Below are volume per atom, density and lattice parameter c for 7 crystals of space group Pmma that contain lead. These are calculated values, obtained with MACE-MPA-0 in MACE 0.3.16.

| crystal | volume per atom (Å³) | density (g/cm³) | c (Å) |
|---|---|---|---|
| SrRu2PbO6 | 12.650 | 7.783 | 5.697 |
| TaFePb2O6 | 13.298 | 9.330 | 5.764 |
| BaSrPb2O6 | 15.899 | 7.680 | 6.103 |
| CaPbO2 | 17.129 | 6.769 | 5.616 |
| Pb2SO | 22.300 | 8.609 | 6.651 |
| In3Ru2Pb | 22.354 | 9.332 | 6.569 |
| MgPb | 26.246 | 7.323 | 5.306 |

Of all crystals listed, Pb2SO has the largest lattice parameter c (6.651 Å) and MgPb the smallest (5.306 Å). The density and the lattice parameter c tend to increase together in this table. Compare SrRu2PbO6 with BaSrPb2O6. The density is 7.783 g/cm³ for SrRu2PbO6 and 7.680 g/cm³ for BaSrPb2O6. The lattice parameter c is 5.697 Å for SrRu2PbO6 and 6.103 Å for BaSrPb2O6, so SrRu2PbO6 has the smaller lattice parameter c despite its higher density.